For 17 crystals that contain tungsten, the table gives the minimum direct gaps calculated with LDA in Quantum ESPRESSO. Before these calculations, all structures were relaxed with PBE+D3(BJ). No calculation is involved in the mean atomic mass, which is taken from the formula.

| crystal | structure | mean atomic mass (u) | minimum direct gap (eV) |
|---|---|---|---|
| W2Te3Se | P3m1 | 138 | 0.93 |
| WTeSe | R3m | 130 | 1.39 |
| W2TeSe3 | Pmc2_1 | 122 | 0.93 |
| W4Se7S | Pm | 110 | 1.04 |
| W2Se3S | P2_1/m | 106 | 1.10 |
| W2Se3S | P2/m | 106 | 1.09 |
| W3MoSe5S3 | P3m1 | 95 | 1.29 |
| W2SeS3 | P-3m1 | 90 | 1.66 |
| W2SeS3 | Cm | 90 | 1.47 |
| W3MoSe2S6 | P3m1 | 83 | 1.15 |
| WS2 | P6_3/mmc | 83 | 1.81 |
| WMoSeS3 | Cm | 76 | 1.29 |
| W3MoS8 | Imm2 | 75 | 1.48 |
| WMoS4 | Pmma | 68 | 1.39 |
| WMoS4 | Pmmn | 68 | 1.39 |
| WMoS4 | Cm | 68 | 1.55 |
| WMo3S8 | P-6m2 | 61 | 1.58 |

A mean minimum direct gap of 1.21 eV is found for the 11 crystals that contain selenium, against 1.53 eV for the others. Crystals with a higher mean atomic mass mostly have a smaller minimum direct gap. Compared with WMoS4 (Pmma), W2SeS3 (P-3m1) has the higher mean atomic mass (90 u against 68 u), yet its minimum direct gap, at 1.66 eV against 1.39 eV, is larger.